For 7 films that contain sulfur I calculated the electron affinity and band gap with optB86b-vdW in VASP 6.6.1. The results are in the table that follows. Before these calculations, all structures had been relaxed with PBE.

\begin{tabular}{lrrrr}
\hline
crystal & crystal structure & film & electron affinity (eV) & band gap (eV) \\
\hline
La2SO2(11-20) & P-3m1 & 8.1 Å & 2.0 & 2.4 \\
Pb5TeS4(11-20) & R-3m & 4.3 Å & 3.4 & 1.6 \\
SnPb2S3(010) & P2\_1/m & 8.4 Å & 3.5 & 1.3 \\
Cd2SeS(11-20) & R-3m & 4.0 Å & 4.5 & 1.0 \\
SnS(010) & Pnma & 6.0 Å & 4.4 & 0.9 \\
Sn2PbS3(10-10) & P-3m1 & 14.5 Å & 4.2 & 0.7 \\
Nb2S5(100) & C2 & 19.5 Å & 5.8 & 0.6 \\
\hline
\end{tabular}

I find the largest band gap for La2SO2(11-20), 2.4 eV, and the smallest band gap for Nb2S5(100), 0.6 eV. I see a tendency for the band gap to run against the electron affinity: where the electron affinity is larger, the band gap is mostly smaller. An example against the trend: Cd2SeS(11-20) has a larger electron affinity than Sn2PbS3(10-10), 4.5 eV compared with 4.2 eV, and still a larger band gap, 1.0 eV compared with 0.7 eV.